Computed outward shift of the neighbours, maximum shift of a host atom and defect formation energy of selected aluminium vacancies

Calculations were carried out with MACE 0.3.16 at the MACE-MPA-0 level for 8 aluminium vacancies. The outward shift of the neighbours, maximum shift of a host atom and defect formation energy obtained are listed below.

\begin{tabular}{lrrrrr}
\hline
crystal & crystal structure & defect & mean outward shift of neighbours (Å) & max. shift of a host atom (Å) & defect formation energy (eV) \\
\hline
Ta2AlC & P6\_3/mmc & Al vacancy, cell of 31 atoms & -0.005 & 0.038 & 2.68 \\
TaAl & R-3m & Al vacancy, cell of 31 atoms & -0.025 & 0.062 & 2.12 \\
Ti2NbAl5 & Pmm2 & Al vacancy (site 5 of 5), −3\% biaxial strain in the (100) plane, cell of 31 atoms & -0.021 & 0.079 & 2.05 \\
AlCu3 & Pmmm & Al vacancy, cell of 31 atoms & -0.038 & 0.095 & 1.53 \\
TiAl6Mo & C2/m & Al vacancy (next to 8 Al, 1 Mo and 3 Ti), cell of 23 atoms & -0.046 & 0.170 & 1.90 \\
Al2SiO5 & P-1 & Al vacancy (site 4 of 4), cell of 31 atoms & 0.167 & 0.222 & 12.09 \\
Ti2Al3Co & Pmm2 & Al vacancy (site 2 of 6), cell of 47 atoms & -0.077 & 0.505 & 1.84 \\
Al2PN & R3m & Al vacancy (4-fold site), cell of 27 atoms & 0.237 & 0.859 & 2.28 \\
\hline
\end{tabular}

The defect formation energy ranges from 1.53 eV for the Al vacancy in AlCu3 to 12.09 eV for the Al vacancy in Al2SiO5. The outward shift of the neighbours and the defect formation energy are found to rise together in most cases. Not every pair fits. For the Al vacancy in Ti2NbAl5 the outward shift of the neighbours is −0.021 Å and the defect formation energy is 2.05 eV. For the Al vacancy in TaAl they are −0.025 Å and 2.12 eV. The defect formation energy of the Al vacancy in Ti2NbAl5 is lower, although its outward shift of the neighbours is larger.